# Elastic constant C44, elastic constant C33 and Poisson's ratio computed for a set of crystals that contain silicon

The table lists the elastic constant C44, elastic constant C33 and Poisson's ratio of 8 crystals that contain silicon, calculated with MACE-MPA-0 in MACE 0.3.16.

\begin{tabular}{lrrr}
\hline
crystal & C44 (GPa) & C33 (GPa) & Poisson's ratio \\
\hline
SiC (wurtzite) & 128 & 572.8 & 0.2024 \\
CrSi2 (P6\_422) & 145 & 424.6 & 0.2248 \\
TiTaSi2 (P4/mmm) & 40 & 360.3 & 0.2484 \\
Ni3IrSi4 (R3) & 63 & 291.7 & 0.3567 \\
TiPdSi (P-62m) & 105 & 207.0 & 0.3031 \\
TiPdSi (P4/nmm) & 75 & 162.4 & 0.3159 \\
Er2ZnSi (P4/mmm) & 25 & 139.1 & 0.4103 \\
CaLi2Si2O6 (R-3) & 1 & 41.4 & 0.3418 \\
\hline
\end{tabular}

The calculated Poisson's ratio was highest for Er2ZnSi (0.4103) and lowest for SiC (0.2024). A higher elastic constant C33 generally went together with a lower Poisson's ratio. Ni3IrSi4 was an exception when compared with TiPdSi (P4/nmm). Its elastic constant C33 was higher, 291.7 GPa against 162.4 GPa, and yet its Poisson's ratio was higher, 0.3567 against 0.3159.